For 8 crystals that contain strontium, the table gives the minimum optical phonon frequency and volume per atom. These values come from calculations with PBE+D3(BJ), carried out in Quantum ESPRESSO.

| crystal | min. optical phonon at Γ (cm⁻¹) | volume per atom (Å³) |
|---|---|---|
| SrHCl (P4/nmm) | 100.77 | 19.042 |
| SrHBr (P4/nmm) | 87.64 | 21.063 |
| SrHI (P4/nmm) | 68.55 | 24.874 |
| SrO2 (I4/mmm) | 57.71 | 14.027 |
| SrBiS2F (P4/nmm) | 20.29 | 22.528 |
| Na4SrSe2F2 (P4/mmm) | -25.87 | 26.911 |
| Na4SrS2F2 (P4/mmm) | -27.98 | 25.462 |
| SrPbAsBr (Pmm2) | -30.22 | 42.054 |

Of all the crystals listed, SrHCl has the highest minimum optical phonon frequency (100.77 cm⁻¹) and SrPbAsBr the lowest (-30.22 cm⁻¹). There is an inverse tendency here: a larger volume per atom usually comes with a lower minimum optical phonon frequency. The tendency does not always hold. For SrHBr the volume per atom is 21.063 Å³, for SrO2 it is 14.027 Å³. The minimum optical phonon frequency of SrHBr is 87.64 cm⁻¹, which is higher than the 57.71 cm⁻¹ of SrO2. If we change only one element and move it down its group, the minimum optical phonon frequency falls at each step: SrHCl 100.77 cm⁻¹, SrHBr 87.64 cm⁻¹, SrHI 68.55 cm⁻¹.

In this table, a negative phonon frequency should be read as an imaginary frequency, and an imaginary frequency tells us that the structure is not stable in this form.